## Survey of longitudinal speed of sound and minimum optical phonon frequency in crystals of three elements

Using SevenNet 0.13.0 with SevenNet-0, we computed the longitudinal speed of sound and minimum optical phonon frequency for a set of 8 crystals of three elements, listed in the table that follows. One column, the mean atomic mass, is simply worked out from the formula rather than calculated.

```
crystal           longitudinal speed of sound (km/s)  min. optical phonon at Γ (cm⁻¹)  mean atomic mass (u)
Fe2CoNi (Pmm2)                                   5.1                            70.00                 57.33
Sn6Te5Se (C2/m)                                  3.3                           -30.26                119.10
IrRuO4 (Cmmm)                                    6.0                           127.54                 59.55
Al3Sb2As (P3m1)                                  4.5                            50.41                 66.56
ZrTaSi4 (C2/m)                                   5.6                            62.54                 64.09
MnCo6Pt (P4/mmm)                                 4.7                            76.42                 75.45
TiMoC (P3m1)                                     6.9                           210.15                 51.94
Mg3Cu5O8 (Pm)                                    5.5                            51.09                 32.41
```

The longitudinal speed of sound and the minimum optical phonon frequency follow each other fairly well. A higher longitudinal speed of sound usually means a higher minimum optical phonon frequency. An exception to this trend shows up with ZrTaSi4 and MnCo6Pt. Although ZrTaSi4 has the higher longitudinal speed of sound of the two (5.6 km/s against 4.7 km/s), its minimum optical phonon frequency is lower, at 62.54 cm⁻¹ against 76.42 cm⁻¹. The longitudinal speed of sound spans from 3.3 km/s for Sn6Te5Se up to 6.9 km/s for TiMoC. The table lists the phonon frequencies, with imaginary frequencies written as negative numbers. An imaginary frequency means the structure would not stay in this form.